**Calculated formation energy and volume per atom of crystals of space group Pm that contain selenium**

This table contains formation energy and volume per atom of 9 crystals of space group Pm that contain selenium. The values come from r2SCAN+D3(BJ) calculations run in VASP.

| crystal | formation energy (eV/atom) | volume per atom (Å³) |
|---|---|---|
| Hf2ReWSe3S5 | -1.0416 | 20.65 |
| NbMo3Se2S6 | -1.0207 | 18.85 |
| WMoSeS3 | -0.9355 | 18.55 |
| Ti2Nb2Te3Se5 | -0.9053 | 24.20 |
| Nb2W2TeSe7 | -0.7266 | 21.87 |
| Ga8Se7S | -0.6941 | 24.09 |
| Nb2Mo2Te3Se5 | -0.6796 | 23.17 |
| Mo2Te3Se | -0.3678 | 24.54 |
| Sb3As5Se12 | -0.1592 | 25.93 |

Formation energy and volume per atom tend to move together here. Crystals with a higher formation energy mostly show a larger volume per atom. Compared with Hf2ReWSe3S5, WMoSeS3 has a higher formation energy (-0.9355 eV/atom against -1.0416 eV/atom) but a smaller volume per atom (18.55 Å³ against 20.65 Å³), contrary to the tendency. Nb2Mo2Te3Se5 and Ti2Nb2Te3Se5 also depart from the tendency. Nb2Mo2Te3Se5 has the higher formation energy, -0.6796 eV/atom compared with -0.9053 eV/atom, but its volume per atom of 23.17 Å³ is smaller than the 24.20 Å³ of Ti2Nb2Te3Se5. Sb3As5Se12 has the largest volume per atom, at 25.93 Å³. WMoSeS3 has the smallest, at 18.55 Å³. The 4 crystals that contain sulfur have a mean volume per atom of 20.54 Å³. For the others the mean is 23.94 Å³.

Calculations of this type leave open whether these crystals can all be made. Some of them have so far existed only on paper.